This table collects calculated formation energy, mean nearest-neighbour distance and density of states near the Fermi level for 12 crystals that contain copper, obtained with SOGGA in VASP 6.6.1. The mean atomic mass requires no calculation beyond the formula itself.

| crystal | structure | formation energy (eV/atom) | mean nearest-neighbour distance (Å) | DOS within 0.2 eV of the Fermi level (states/eV per atom) | mean atomic mass (u) |
|---|---|---|---|---|---|
| CuPt8 | I4/mmm | -0.0444 | 2.69 | 1.277 | 180.5 |
| ZnCuO2 | P3m1 | -0.8776 | 1.94 | 0.679 | 40.2 |
| CoCu2GeSe4 | I-42m | -0.1439 | 2.33 | 0.560 | 71.8 |
| ZnCuTe2 | P3m1 | -0.1204 | 2.54 | 0.477 | 96.0 |
| Al4CoNi2Cu | Pmmm | -0.5427 | 2.47 | 0.476 | 43.5 |
| NiCu2Sn | Amm2 | -0.1336 | 2.56 | 0.430 | 76.1 |
| NbCu6Mo | P4/mmm | 0.2116 | 2.53 | 0.417 | 71.3 |
| TaCu5 | C2/m | 0.1036 | 2.51 | 0.380 | 83.1 |
| Cu2AgSn | Amm2 | -0.0062 | 2.68 | 0.259 | 88.4 |
| Cu2AuSn | Amm2 | -0.0538 | 2.67 | 0.258 | 110.7 |
| CaCuBi | half-Heusler | -0.4612 | 2.84 | 0.079 | 104.2 |
| CaCuBi | P6_3mc | -0.4794 | 2.81 | 0.077 | 104.2 |

Of all entries, CaCuBi (half-Heusler) has the largest mean nearest-neighbour distance, 2.84 Å, and ZnCuO2 the smallest, 1.94 Å. The mean nearest-neighbour distance generally follows the mean atomic mass: a higher mean atomic mass mostly comes with a larger mean nearest-neighbour distance. Compare CuPt8 and CaCuBi (half-Heusler): the mean atomic mass is 180.5 u for CuPt8 and 104.2 u for CaCuBi (half-Heusler), yet the mean nearest-neighbour distance of CuPt8, 2.69 Å, is smaller than that of CaCuBi (half-Heusler), 2.84 Å.